Calculations with UPET at the PET-OMAD-S level furnish the Debye temperature, minimum optical phonon frequency and bulk modulus of the 12 crystals of space group C2/m collected in the following table. The mean atomic mass is not a result of the calculations but follows directly from the chemical formula.

| crystal | mean atomic mass (u) | elastic Debye temperature (K) | min. optical phonon at Γ (cm⁻¹) | bulk modulus (GPa) |
|---|---|---|---|---|
| YScAl2N4 | 30.5 | 728.32 | 180.2 | 192.07 |
| HfMo3N4 | 65.3 | 636.16 | 129.9 | 313.64 |
| Hf5Nb2N7 | 84.0 | 504.38 | 94.5 | 255.72 |
| YAlGaN3 | 37.9 | 506.51 | −28.4 | 162.69 |
| Ti4NbN5 | 35.4 | 769.42 | 100.5 | 270.89 |
| YAg2PS4 | 58.0 | 268.03 | −228.7 | 76.83 |
| ZrPtSn2S8 | 65.0 | 257.38 | −74.2 | 37.81 |
| NaTlSb2Se4 | 98.3 | 199.12 | 46.8 | 38.36 |
| Cd8TeSe7 | 98.7 | 235.16 | 24.6 | 62.78 |
| Hf6C5 | 102.8 | 462.74 | 134.3 | 197.67 |
| YSc2AlN4 | 32.7 | 757.29 | −44.0 | 189.37 |
| TiMo3C4 | 48.0 | 674.05 | −85.5 | 306.54 |

The Debye temperature ranges from 199.12 K for NaTlSb2Se4 to 769.42 K for Ti4NbN5. In most cases, the crystal with the higher Debye temperature of a given pair is the one with the lower mean atomic mass. The tendency does not hold for HfMo3N4 and YAg2PS4. Although the Debye temperature of HfMo3N4 is higher (636.16 K as against 268.03 K), its mean atomic mass of 65.3 u is higher than the 58.0 u of YAg2PS4. A mean Debye temperature of 650.35 K is found for the 6 crystals that contain nitrogen, and one of 349.41 K for the remaining crystals. With Debye temperatures of 504.38 K and 506.51 K, Hf5Nb2N7 and YAlGaN3 are hardly distinguishable in this respect, yet the mean atomic mass is 84.0 u for the one and 37.9 u for the other. Where a phonon frequency in the table is negative, it stands for an imaginary frequency. Such a frequency means that the crystal is not stable in the structure considered.